Results for crystals of space group P3m1: band gaps

We calculated band gaps for 14 crystals of space group P3m1 with G0W0@PBE in VASP, and the results are collected in the table below. All structures used here come from an earlier relaxation with PBEsol. Mean atomic mass is listed for reference only. It comes from the formula, not from the calculations.

| crystal | band gap (eV) | mean atomic mass (u) |
|---|---|---|
| SiC3 | 2.014 | 16 |
| ZnSiCS | 2.367 | 34 |
| MgHgS2 | 1.540 | 72 |
| AlIn2Sb3 | 0.699 | 104 |
| LaYS3 | 3.076 | 65 |
| Sc2AlInN4 | 2.579 | 36 |
| Al2GaInP4 | 1.929 | 45 |
| ScAl5N6 | 4.516 | 22 |
| ZnBeHgTe3 | 1.205 | 110 |
| Si2PbC3 | 1.030 | 50 |
| GaAl3N4 | 4.834 | 26 |
| NaLi5Bi2 | 1.028 | 59 |
| ScGaSb2 | 1.053 | 90 |
| AgSbSe2 | 0.658 | 97 |

GaAl3N4 comes out on top for band gap with 4.834 eV, while AgSbSe2 sits at the bottom with 0.658 eV. In most cases a higher mean atomic mass goes along with a smaller band gap.

Compare MgHgS2 with Si2PbC3: MgHgS2 has the higher mean atomic mass, 72 u against 50 u, and still its band gap is larger, 1.540 eV against 1.030 eV. Averaged over the 3 crystals that contain nitrogen, the band gap is 3.976 eV. The others average 1.509 eV.